# Results for point defects in crystals that contain molybdenum: maximum shift of a host atom and outward shift of the neighbours

For 14 point defects in crystals that contain molybdenum, the table shows maximum shift of a host atom and outward shift of the neighbours. These are results of SevenNet-l3i5+D3(BJ) calculations run in SevenNet 0.13.0.

```json
[
  {"crystal": "Mo2TeS3", "crystal structure": "P3m1", "defect": "S vacancy (site 3 of 3), cell of 23 atoms", "max. shift of a host atom (Å)": 0.31, "mean outward shift of neighbours (Å)": 0.16},
  {"crystal": "W3MoTe4S4", "crystal structure": "P3m1", "defect": "S-on-W antisite (site 2 of 3), cell of 36 atoms", "max. shift of a host atom (Å)": 0.30, "mean outward shift of neighbours (Å)": 0.11},
  {"crystal": "Mo2TeSeS2", "crystal structure": "P3m1", "defect": "Se vacancy, cell of 23 atoms", "max. shift of a host atom (Å)": 0.10, "mean outward shift of neighbours (Å)": 0.10},
  {"crystal": "Mo2SeS3", "crystal structure": "P3m1", "defect": "S-on-Mo antisite (next to 6 S), cell of 24 atoms", "max. shift of a host atom (Å)": 0.24, "mean outward shift of neighbours (Å)": 0.10},
  {"crystal": "WMoTe2S2", "crystal structure": "P-6m2", "defect": "S vacancy, cell of 23 atoms", "max. shift of a host atom (Å)": 0.26, "mean outward shift of neighbours (Å)": 0.09},
  {"crystal": "WMoSe4", "crystal structure": "P-6m2", "defect": "Se vacancy (next to 3 Mo), cell of 23 atoms", "max. shift of a host atom (Å)": 0.09, "mean outward shift of neighbours (Å)": 0.07},
  {"crystal": "MoS2", "crystal structure": "R3m", "defect": "S vacancy (site 1 of 2), +1.5% biaxial strain in the (0001) plane, cell of 35 atoms", "max. shift of a host atom (Å)": 0.07, "mean outward shift of neighbours (Å)": 0.06},
  {"crystal": "MoSeS", "crystal structure": "P3m1", "defect": "Se vacancy (site 3 of 4), cell of 35 atoms", "max. shift of a host atom (Å)": 0.08, "mean outward shift of neighbours (Å)": 0.05},
  {"crystal": "Mo2Se3S", "crystal structure": "P3m1", "defect": "Se-on-S antisite, cell of 24 atoms", "max. shift of a host atom (Å)": 0.04, "mean outward shift of neighbours (Å)": 0.03},
  {"crystal": "Mo4Se5S3", "crystal structure": "Cm", "defect": "Se-on-S antisite (site 1 of 3), cell of 24 atoms", "max. shift of a host atom (Å)": 0.02, "mean outward shift of neighbours (Å)": 0.02},
  {"crystal": "WMoSe2S2", "crystal structure": "Pm", "defect": "W-on-Mo antisite (next to 1 S and 5 Se), cell of 24 atoms", "max. shift of a host atom (Å)": 0.01, "mean outward shift of neighbours (Å)": 0.00},
  {"crystal": "W2MoSi6", "crystal structure": "C222", "defect": "W vacancy, cell of 35 atoms", "max. shift of a host atom (Å)": 0.08, "mean outward shift of neighbours (Å)": -0.03},
  {"crystal": "MoSe2", "crystal structure": "P6_3/mmc", "defect": "Mo vacancy, cell of 23 atoms", "max. shift of a host atom (Å)": 0.06, "mean outward shift of neighbours (Å)": -0.06},
  {"crystal": "WMoTeSe3", "crystal structure": "P3m1", "defect": "Mo vacancy (next to 3 Se and 3 Te), cell of 35 atoms", "max. shift of a host atom (Å)": 0.11, "mean outward shift of neighbours (Å)": -0.10}
]
```

The maximum shift of a host atom ranges from 0.01 Å for the W-on-Mo antisite in WMoSe2S2 to 0.31 Å for the S vacancy in Mo2TeS3. A larger outward shift of the neighbours tends to go with a larger maximum shift of a host atom, though not in every case. Not every pair follows the tendency. The S vacancy in MoS2 has a larger outward shift of the neighbours than the Mo vacancy in WMoTeSe3 (0.06 Å and -0.10 Å), but its maximum shift of a host atom is smaller (0.07 Å and 0.11 Å). Taking the 5 crystals that contain tellurium, the maximum shift of a host atom averages 0.22 Å, against 0.08 Å for the remainder.